Calculated with revTPSS in VASP, the density of states near the Fermi level, volume per atom and density of 8 crystals with the cubic Laves structure are summarized in the following table.

```
crystal  DOS within 0.2 eV of the Fermi level (states/eV per atom)  volume per atom (Å³)  density (g/cm³)
CaPt2                                                         0.71                  18.4            12.91
Au2P                                                          0.26                  18.5            12.73
Au2Bi                                                         0.23                  21.0            15.92
ZrCo2                                                         1.23                  13.2             8.78
TaCo2                                                         1.52                  12.2            13.52
HfCo2                                                         1.34                  12.9            12.71
CaAl2                                                         0.46                  21.0             2.48
SrAl2                                                         0.50                  23.2             3.38
```

At 23.2 Å³, the volume per atom of SrAl2 is the largest in the table. That of TaCo2, 12.2 Å³, is the smallest. There is a clear tendency for the volume per atom to be smaller in crystals whose density of states near the Fermi level is higher. Exceptions do occur. SrAl2 has a higher density of states near the Fermi level than Au2P (0.50 states/eV per atom against 0.26 states/eV per atom), yet its volume per atom is larger (23.2 Å³ against 18.5 Å³).